The band gaps of 17 crystals that contain sodium, calculated at the r2SCAN level with VASP 6.6.1, are listed in the table. All calculations were carried out on structures previously relaxed with PBEsol. The values of the mean atomic mass are derived from the composition alone and are not results of the calculations.

| crystal | structure | band gap (eV) | mean atomic mass (u) |
|---|---|---|---|
| Na2Mg2GeSe | Pmm2 | 0.000 | 41.0 |
| Na3In | I4/mmm | 0.000 | 45.9 |
| Na2NbBiO6 | R-3 | 1.421 | 44.4 |
| NaLaHf2O6 | Pmm2 | 4.297 | 61.5 |
| NaCdC12 | P6/mmm | 0.000 | 20.0 |
| KNaI2 | P4/mmm | 4.258 | 79.0 |
| Na2NiO2 | I4/mmm | 0.855 | 27.3 |
| NaAgF2 | P4/mmm | 0.879 | 42.2 |
| NaMnAs | P4/nmm | 0.761 | 50.9 |
| Ba2NaCa4LiN2 | Amm2 | 0.000 | 49.3 |
| Cs4NaLiSb2Cl12 | I4/mmm | 1.221 | 61.5 |
| NaNbO3 | P4/mbm | 2.083 | 32.8 |
| NaAu2 | cubic Laves | 0.000 | 139.0 |
| Na2Mn2SbAs | P4mm | 0.000 | 58.8 |
| NaTaO3 | cubic perovskite | 2.761 | 50.4 |
| NaZn2 | cubic Laves | 0.000 | 51.2 |
| NaYSO | P3m1 | 3.823 | 40.0 |

The mean band gap is 2.540 eV for the 6 members that contain oxygen and 0.647 eV for the remainder of the set. Within this table, the mean atomic mass shows no systematic dependence on the band gap.